The table below gives the calculated electron affinity, minimum direct gap and ionisation energy of 10 films with (11-20) faces, obtained with PBE in SIESTA. The geometries used here come from an earlier relaxation with r2SCAN.

| crystal | crystal structure | film | electron affinity (eV) | minimum direct gap (eV) | ionisation energy (eV) |
|---|---|---|---|---|---|
| SnPbSe2(11-20) | R-3m | 17.3 Å | 3.7 | 0.6 | 4.3 |
| AlGa2Sb2As(11-20) | P3m1 | 4.2 Å | 3.4 | 1.6 | 4.9 |
| KYS2(11-20) | R-3m | 4.1 Å | 1.9 | 3.1 | 5.0 |
| ScAlO3(11-20) | R3c | 7.6 Å | 2.7 | 3.7 | 6.4 |
| GaInBiAs(11-20) | R3m | 13.2 Å | 3.9 | 0.3 | 4.2 |
| Na2PtC2(11-20) | P-3m1 | 9.1 Å | 3.0 | 0.2 | 3.2 |
| CsGeCl3(11-20) | R3m | 11.6 Å | 2.8 | 2.8 | 5.5 |
| AlInP2(11-20) | R3m | 9.9 Å | 4.2 | 1.3 | 5.3 |
| Ba2PCl(11-20) | R-3m | 9.2 Å | 0.9 | 1.5 | 2.4 |
| Zn5Te4Se(11-20) | R3m | 4.2 Å | 2.7 | 2.8 | 5.5 |

- At the top end, ScAlO3(11-20) reaches a minimum direct gap of 3.7 eV, and at the bottom end Na2PtC2(11-20) has 0.2 eV.
- The minimum direct gap generally follows the ionisation energy: where one is higher, the other is usually larger.
- Compare SnPbSe2(11-20) and Ba2PCl(11-20): 4.3 eV against 2.4 eV for the ionisation energy, but 0.6 eV against 1.5 eV for the minimum direct gap, so the minimum direct gap of SnPbSe2(11-20) is smaller despite its higher ionisation energy.